These 10 crystals that contain hafnium are listed with their band gap, effective hole mass and effective electron mass, which we calculated with r2SCAN in GPAW 26.7.0. The mean atomic mass column comes from the formula alone, not from the calculations.

<table>
<tr><th>crystal</th><th>structure</th><th>band gap (eV)</th><th>mean atomic mass (u)</th><th>hole mass (mₑ)</th><th>electron mass (mₑ)</th></tr>
<tr><td>HfTiS4</td><td>Pc</td><td>0.6</td><td>59.10</td><td>0.417</td><td>0.945</td></tr>
<tr><td>Hf3Si5C8</td><td>P-4</td><td>0.8</td><td>48.25</td><td>0.889</td><td>0.505</td></tr>
<tr><td>HfSi2C3</td><td>P6_3mc</td><td>1.3</td><td>45.12</td><td>0.536</td><td>0.681</td></tr>
<tr><td>ZrHfSi2O8</td><td>Immm</td><td>2.2</td><td>37.82</td><td>1.697</td><td>0.602</td></tr>
<tr><td>HfTi2SnO8</td><td>Imm2</td><td>2.4</td><td>43.41</td><td>1.910</td><td>0.951</td></tr>
<tr><td>Hf2N2O</td><td>C2/c</td><td>2.5</td><td>80.20</td><td>0.745</td><td>0.771</td></tr>
<tr><td>ZrHfPb2O6</td><td>Amm2</td><td>3.1</td><td>78.01</td><td>0.597</td><td>0.345</td></tr>
<tr><td>ZrHf2GeO8</td><td>P2/m</td><td>3.2</td><td>54.07</td><td>1.919</td><td>0.572</td></tr>
<tr><td>BaHf2PbO6</td><td>Amm2</td><td>4.2</td><td>79.75</td><td>1.611</td><td>0.885</td></tr>
<tr><td>ZrHf2GeO8</td><td>Pmm2</td><td>4.4</td><td>54.07</td><td>3.240</td><td>0.662</td></tr>
</table>

The effective electron mass spans from ZrHfPb2O6, at 0.345 mₑ, to HfTi2SnO8, at 0.951 mₑ. Sorting by effective electron mass does not put the band gap in any recognisable order. Same effective electron mass roughly, 0.945 mₑ for HfTiS4 and 0.951 mₑ for HfTi2SnO8, but a clear gap in band gap, 0.6 eV against 2.4 eV. Averaged over the 4 crystals that contain zirconium, the effective electron mass is 0.545 mₑ, against 0.790 mₑ for the rest.